## Band gap, ionisation energy and mean nearest-neighbour distance in films that contain scandium

We calculated the band gap, ionisation energy and mean nearest-neighbour distance of 17 films that contain scandium. The method was PBEsol. The program was Quantum ESPRESSO. The results are collected in the table below.

```
crystal          crystal structure                     film  band gap (eV)  ionisation energy (eV)  mean nearest-neighbour distance (Å)
ScAsO4(110)               I4_1/amd                    9.5 Å          3.249                     7.9                               1.7840
Sc2HfGeO7(010)                  Cm                    8.8 Å          4.003                     6.9                               1.8752
ScNbO4(001)                   P2/c                   10.1 Å          3.076                     6.8                               1.9156
ScGaN2(11-20)                  R3m                    8.3 Å          1.569                     4.3                               1.9491
Y2ScAlO6(11-20)                  –    8 Å, O at the surface          3.705                     6.1                               1.9654
ScZnInO4(11-20)                R3m                    8.5 Å          1.901                     5.4                               1.9855
LaYSc2O6(010)                   Cm                    3.5 Å          2.923                     5.2                               2.0142
Sc2O3(100)                    C2/m                    4.3 Å          3.651                     5.8                               2.0200
ScAuO2(10-10)             P6_3/mmc                   13.9 Å          1.874                     5.2                               2.0339
Sc4GaN5(110)                  C2/m                    8.9 Å          0.816                     3.5                               2.0430
CaScTlN2(11-20)                R3m                    3.4 Å          0.991                     3.1                               2.0630
ScIn3N4(10-10)                   –  12 Å, Sc at the surface          0.709                     3.6                               2.0788
Sc2BiBrO4(101)              P4/mmm                    3.6 Å          2.396                     5.8                               2.0859
Sc3C2F(11-20)                P-3m1                    9.9 Å          0.435                     3.3                               2.1477
YScN2(010)                    C2/m                    8.3 Å          0.271                     3.0                               2.1752
Y2Sc2InN5(010)                Immm                    9.3 Å          0.692                     3.7                               2.2388
LiScTe2(11-20)                 R3m                    9.2 Å          0.799                     4.8                               2.7565
```

There is a tendency in the table. Crystals with a larger band gap generally show a smaller mean nearest-neighbour distance. It holds for most crystals, but not necessarily for all. Be careful with this trend. For Sc2O3(100), the band gap is 3.651 eV and the mean nearest-neighbour distance is 2.0200 Å. For ScGaN2(11-20), the band gap is 1.569 eV and the mean nearest-neighbour distance is 1.9491 Å. Here the larger band gap comes with a mean nearest-neighbour distance that is larger. Which crystal has the largest mean nearest-neighbour distance? The answer is LiScTe2(11-20), with 2.7565 Å. The smallest mean nearest-neighbour distance is found for ScAsO4(110), with 1.7840 Å.